Crystals of space group P3m1 that contain tin: calculated lattice parameter a and density

For 10 crystals of space group P3m1 that contain tin, the lattice parameter a and density were calculated with optB88-vdW using SIESTA, and the values are given below. The values of mean atomic mass were obtained from the formula, not from the calculations.

| crystal | mean atomic mass (u) | a (Å) | density (g/cm³) |
|---|---|---|---|
| Ba3SnI8 | 128.8 | 4.97 | 4.468 |
| Sr3SnI8 | 116.4 | 4.70 | 4.393 |
| SnPb3I8 | 146.3 | 4.58 | 5.706 |
| Ca3SnI8 | 104.5 | 4.48 | 4.293 |
| Ge3SnI8 | 112.6 | 4.34 | 4.949 |
| CuAuSn2 | 124.5 | 4.33 | 9.511 |
| Sn3Te2Se4 | 103.0 | 4.03 | 5.824 |
| ZnGe2SnO5 | 45.5 | 3.25 | 5.069 |
| Si3SnC4 | 31.4 | 3.24 | 4.287 |
| SnC | 65.4 | 3.19 | 6.181 |

The largest lattice parameter a in the table is found for Ba3SnI8 (4.97 Å), the smallest for SnC (3.19 Å). Where the lattice parameter a is larger, the mean atomic mass is mostly higher too. One exception is given by Ca3SnI8, whose lattice parameter a (4.48 Å) is larger than that of CuAuSn2 (4.33 Å) while its mean atomic mass (104.5 u) is lower than that of CuAuSn2 (124.5 u). A steady rise of the lattice parameter a is found down the group in the series Ca3SnI8 4.48 Å, Sr3SnI8 4.70 Å, Ba3SnI8 4.97 Å.